Computed maximum zone-centre phonon frequency without LO shift, Poisson's ratio and mean nearest-neighbour distance across crystals that contain vanadium

Here we collect 9 crystals that contain vanadium and their maximum zone-centre phonon frequency without LO shift, Poisson's ratio and mean nearest-neighbour distance. Every value was calculated with GFN1-xTB, using tblite.

```
crystal  structure  max. phonon at Γ, no LO shift (cm⁻¹)  Poisson's ratio  mean nearest-neighbour distance (Å)
VN       rock salt                                350.44           0.3746                                2.027
V4CN3        Pm-3m                                504.74           0.2949                                2.035
Ti2VC3        Immm                                591.10           0.2875                                2.077
V5CN4         I4/m                                526.14           0.3079                                2.001
V4C3          Cmmm                                535.95           0.2952                                2.042
Nb7V        I4/mmm                                208.75           0.3473                                2.828
VW2MoS8       Pmm2                                434.77           0.2868                                2.389
Ti4VC5        R-3m                                617.69           0.2851                                2.105
ZrV3C4       Pm-3m                                903.33           0.2823                                2.127
```

On the whole, the Poisson's ratio and the maximum zone-centre phonon frequency without LO shift move in opposite directions: a higher Poisson's ratio tends to come with a lower maximum zone-centre phonon frequency without LO shift. V4C3 and VW2MoS8 do not follow this. The Poisson's ratio of V4C3 is higher (0.2952 versus 0.2868), but its maximum zone-centre phonon frequency without LO shift of 535.95 cm⁻¹ is higher than the 434.77 cm⁻¹ of VW2MoS8. Averaged over the 6 crystals that contain carbon, the Poisson's ratio is 0.2922. For the rest it is 0.3362.